Calculations with r2SCAN in VASP 6.6.1 provided the volume per atom and band gap of the 8 crystals that contain scandium collected in the following table. The mean atomic mass given in the table is not a result of the calculations. It follows directly from the chemical formula.

\begin{tabular}{lrrrr}
\hline
crystal & structure & volume per atom (Å³) & mean atomic mass (u) & band gap (eV) \\
\hline
Sc2Ni2Sn & P4/mbm & 16.91 & 65.20 & 0.00 \\
ScNbPb2O6 & P4/mmm & 13.49 & 64.83 & 1.78 \\
LuScO3 & R32 & 12.74 & 53.58 & 4.84 \\
Sc2InP3 & P-6m2 & 19.95 & 49.61 & 0.00 \\
Sc4Mn7Al & P-3m1 & 14.08 & 49.28 & 0.00 \\
Sc3GaSi & Pm-3m & 24.37 & 46.54 & 0.00 \\
Sc3AlN4 & P2/m & 10.74 & 27.23 & 0.64 \\
Sc5BN6 & P3m1 & 13.24 & 26.64 & 1.72 \\
\hline
\end{tabular}

A larger band gap is, for the most part, accompanied by a smaller volume per atom. One deviation concerns ScNbPb2O6 and Sc3AlN4. The band gap is larger for ScNbPb2O6, at 1.78 eV against 0.64 eV, but the volume per atom of ScNbPb2O6, 13.49 Å³, is larger than that of Sc3AlN4, 10.74 Å³.